Each row is one of 7 crystals that contain iodine. The columns give the effective hole mass, elastic constant C11 and electronic permittivity. These are calculated values (PBEsol, the unnamed code).

| crystal | structure | hole mass (mₑ) | C11 (GPa) | electronic relative permittivity |
|---|---|---|---|---|
| ScI3O9 | P6_3 | 3.3 | 69 | 4.331 |
| Rb2IBrO6 | R3m | 1.3 | 46 | 3.322 |
| Cs5RbI6 | P-3m1 | 1.2 | 16 | 2.877 |
| K2Na3I5 | I4/mmm | 1.1 | 23 | 3.232 |
| K3I2Cl | P-3m1 | 1.1 | 22 | 2.810 |
| RbLuAsI | R3m | 0.7 | 56 | 6.345 |
| K4I3Cl | Im-3m | 0.7 | 37 | 3.204 |

Compare the electronic permittivity and elastic constant C11 columns. Mostly, where the electronic permittivity is higher, the elastic constant C11 is higher too. The trend is not strict. For Cs5RbI6 the electronic permittivity is 2.877, for K3I2Cl it is 2.810. So Cs5RbI6 has the higher electronic permittivity. But the elastic constant C11 of Cs5RbI6 (16 GPa) is lower than that of K3I2Cl (22 GPa). 3 crystals in the table contain potassium. Their mean elastic constant C11 is 27 GPa. For the others, the mean is 47 GPa. Cs5RbI6 has the lowest elastic constant C11 of all entries. ScI3O9 has the highest elastic constant C11.